## Computed ionisation energy, electron affinity and surface energy for films with (110) faces

For 9 films with (110) faces we calculated the ionisation energy, electron affinity and surface energy with PBEsol+D3, using SIESTA. The results are collected in the table below.

```
crystal        crystal structure    film  ionisation energy (eV)  electron affinity (eV)  surface energy (J/m²)
ZnO(110)             zinc blende   9.7 Å                    5.89                   4.519                   1.60
In2Ge2O7(110)               C2/m   5.3 Å                    7.34                   5.850                   1.25
ZnF2(110)                 rutile  10.2 Å                    7.95                   4.566                   0.85
ZnS(110)             zinc blende   7.7 Å                    6.18                   3.375                   0.82
GaCuSe2(110)               I-42d   4.0 Å                    5.50                   3.529                   0.63
CdTe(110)            zinc blende   9.2 Å                    5.34                   3.722                   0.41
RbCl(110)              CsCl type  11.0 Å                    5.12                   0.414                   0.39
Sn2IF3(110)                 Cmcm  12.2 Å                    5.38                   2.691                   0.35
RbI(110)               CsCl type   9.2 Å                    4.71                   1.457                   0.27
```

Of the crystals considered, In2Ge2O7(110) has the largest electron affinity, at 5.850 eV, whereas RbCl(110), at 0.414 eV, has the smallest. Broadly speaking, the electron affinity follows the surface energy: where one is higher, the other is usually larger. The comparison of ZnS(110) with CdTe(110) runs counter to this trend. Although ZnS(110) has the higher surface energy of the two (0.82 J/m² against 0.41 J/m²), its electron affinity is smaller (3.375 eV against 3.722 eV).